Listed: 12 sheets that contain tellurium, with their electron affinity and band gap from HSE06@PBE calculations in GPAW 26.7.0. The crystal structures were relaxed beforehand with PBEsol.

```
crystal        electron affinity (eV)  band gap (eV)
Bi4Sb2TeS8                      4.902           1.21
Bi4Te3S3                        4.823           0.84
ZrTe2                           4.797           0.92
In2SbAsTe3Se3                   4.775           0.87
Bi2Sb2TeSe5                     4.720           1.09
BiSbTeSeS                       4.487           1.54
Bi4Sb4Te4Se7S                   4.429           1.42
Bi4Sb2Te7S2                     4.314           1.09
Bi6Te6Se2S                      4.293           1.41
Bi6Te6SeS2                      4.274           1.47
Bi4Sb2Te9                       4.112           1.21
GaIn2Te3                        3.456           2.25
```

Range of the electron affinity: from 3.456 eV for GaIn2Te3 to 4.902 eV for Bi4Sb2TeS8. The electron affinity tends to be smaller where the band gap is larger. An exception: the band gap of BiSbTeSeS is larger than that of Bi4Sb2Te9 (1.54 eV against 1.21 eV), but its electron affinity is larger (4.487 eV against 4.112 eV).